## Data set: titanium vacancies and their maximum shift of a host atom and density of states near the Fermi level

The maximum shift of a host atom and density of states near the Fermi level of 8 titanium vacancies are given below. These values come from calculations with r2SCAN in the unnamed plane-wave code.

| crystal | crystal structure | defect | max. shift of a host atom (Å) | DOS within 0.4 eV of the Fermi level (states/eV per atom) |
|---|---|---|---|---|
| ZrTi2Ga4 | I4/mmm | Ti vacancy, cell of 27 atoms | 0.078 | 0.61 |
| TiAlPt2 | P4/mmm | Ti vacancy, −1% biaxial strain in the (001) plane, cell of 47 atoms | 0.185 | 0.57 |
| Ti4Al2WC3 | R3m | Ti vacancy (site 4 of 4), cell of 39 atoms | 0.060 | 0.37 |
| ZrHfTi4N6 | C2/m | Ti vacancy (site 1 of 2), cell of 23 atoms | 0.103 | 0.34 |
| TiWC2 | P-6m2 | Ti vacancy, cell of 31 atoms | 0.061 | 0.32 |
| ZrHf3Ti2N6 | C2/m | Ti vacancy, cell of 23 atoms | 0.118 | 0.29 |
| TiTaC2 | R-3m | Ti vacancy, cell of 27 atoms | 0.088 | 0.21 |
| Ti2CN | R-3m | Ti vacancy, cell of 27 atoms | 0.108 | 0.21 |

Plotting the density of states near the Fermi level against the maximum shift of a host atom would give a scattered picture. In this table the two show no clear connection. Split the table into two groups. The 4 crystals that contain carbon have a mean density of states near the Fermi level of 0.28 states/eV per atom. The others have a mean of 0.45 states/eV per atom.